This table gives calculated lattice parameter a, elastic constant C11 and elastic constant C12 for 14 crystals with the Heusler structure that contain zinc. The calculations used PET-OMat-S and were run in UPET.

<table>
<tr><th>crystal</th><th>a (Å)</th><th>C11 (GPa)</th><th>C12 (GPa)</th></tr>
<tr><td>ZnNi2Si</td><td>5.69</td><td>194.0</td><td>159.03</td></tr>
<tr><td>ZnNi2Cu</td><td>5.70</td><td>174.6</td><td>154.36</td></tr>
<tr><td>TiZnNi2</td><td>5.87</td><td>173.1</td><td>149.75</td></tr>
<tr><td>ZnNi2Pb</td><td>6.19</td><td>125.6</td><td>103.27</td></tr>
<tr><td>MgZnNi2</td><td>5.90</td><td>115.0</td><td>116.61</td></tr>
<tr><td>MgZn2Pd</td><td>6.27</td><td>87.9</td><td>91.68</td></tr>
<tr><td>Zr2HfZn</td><td>6.89</td><td>81.3</td><td>94.29</td></tr>
<tr><td>MgZn2Cu</td><td>6.19</td><td>74.7</td><td>76.67</td></tr>
<tr><td>MgZn2Au</td><td>6.38</td><td>70.1</td><td>91.24</td></tr>
<tr><td>MgZn2Ag</td><td>6.44</td><td>61.3</td><td>72.11</td></tr>
<tr><td>Ac2ZnSn</td><td>8.03</td><td>55.0</td><td>35.03</td></tr>
<tr><td>Ac2ZnHg</td><td>7.98</td><td>51.5</td><td>35.23</td></tr>
<tr><td>Ac2ZnPb</td><td>8.12</td><td>46.6</td><td>31.45</td></tr>
<tr><td>MgZn2Hg</td><td>6.66</td><td>21.8</td><td>64.83</td></tr>
</table>

In most cases, a crystal with a higher elastic constant C12 than another also has the higher elastic constant C11 of the two. Compared with Ac2ZnSn, MgZn2Hg has a higher elastic constant C12 (64.83 GPa versus 35.03 GPa) but a lower elastic constant C11 (21.8 GPa versus 55.0 GPa), contrary to the general pattern. The highest elastic constant C11 belongs to ZnNi2Si (194.0 GPa), the lowest to MgZn2Hg (21.8 GPa).